# Calculated band gap, electron affinity and ionisation energy for films with (110) faces

The table below lists 16 films with (110) faces with their band gap, electron affinity and ionisation energy. All of these values come from RPBE calculations run in GPAW. We took the structures as relaxed with PBE and did not relax them again.

```
crystal        crystal structure                     film  band gap (eV)  electron affinity (eV)  ionisation energy (eV)
HgSe(110)            zinc blende                    6.6 Å            0.8                   4.445                   5.211
Ga2AsP(110)               Pmc2_1                    3.4 Å            2.2                   3.127                   5.284
AlAs(110)            zinc blende                   22.3 Å            1.0                   4.070                   5.115
Si(110)                     Ia-3          9.4 Å, H-capped            0.5                   3.924                   4.472
ZrSnSe4(110)                Imma                    5.4 Å            0.7                   4.696                   5.373
SiC(110)             zinc blende          4.7 Å, H-capped            2.9                   2.250                   5.101
Mg5Zn2O7(110)                  –  10 Å, Zn at the surface            1.2                   4.270                   5.466
SiGeO4(110)               C222_1                   10.2 Å            4.1                   3.913                   7.989
SiSn(110)            zinc blende          8.6 Å, H-capped            1.3                   3.172                   4.488
BeS(110)             zinc blende                   15.5 Å            4.4                   2.013                   6.376
AlCuTe2(110)               I-42d                   10.8 Å            1.0                   3.968                   4.956
BN(110)              zinc blende                    3.8 Å            0.5                   5.573                   6.104
SnPbTe2(110)              P4/mmm                    9.7 Å            0.4                   3.695                   4.060
ZrTiO4(110)               Pmc2_1                    3.6 Å            3.5                   3.583                   7.121
ZnS(110)             zinc blende                    3.8 Å            3.1                   2.923                   6.070
CsKF2(110)                P4/mmm                    5.8 Å            4.1                   0.883                   5.015
```

The band gap is largest for BeS(110) (4.4 eV) and smallest for SnPbTe2(110) (0.4 eV). As a rough pattern, crystals with a larger band gap tend to have a smaller electron affinity, though not every pair follows it. Mg5Zn2O7(110) and SnPbTe2(110) go against the trend. Mg5Zn2O7(110) has the larger band gap of the two (1.2 eV versus 0.4 eV), but its electron affinity of 4.270 eV is larger than the 3.695 eV we get for SnPbTe2(110). For the 3 crystals that contain tin, the band gap averages 0.8 eV, compared with 2.3 eV for the remaining ones.